Listed here are the effective electron mass and ionisation energy of 7 sheets that contain selenium, each value calculated with r2SCAN+D3(BJ) in GPAW.

| crystal | form | electron mass (mₑ) | ionisation energy (eV) |
|---|---|---|---|
| Bi2Se3 | 3 layers | 0.1 | 5.77 |
| InSe | 3 layers | 0.2 | 5.76 |
| In4Se3S | 2 layers | 0.2 | 5.99 |
| SnSe2 | 2 layers | 0.3 | 6.30 |
| ZrHf3Se3S5 | 2 layers | 0.4 | 6.23 |
| MoSe2 | 2 layers | 0.5 | 5.37 |
| GeAsSe | 2 layers | 0.7 | 5.89 |

Sorting the crystals by ionisation energy does not bring their effective electron mass into any recognisable order. The ionisation energy ranges from 5.37 eV for MoSe2 to 6.30 eV for SnSe2.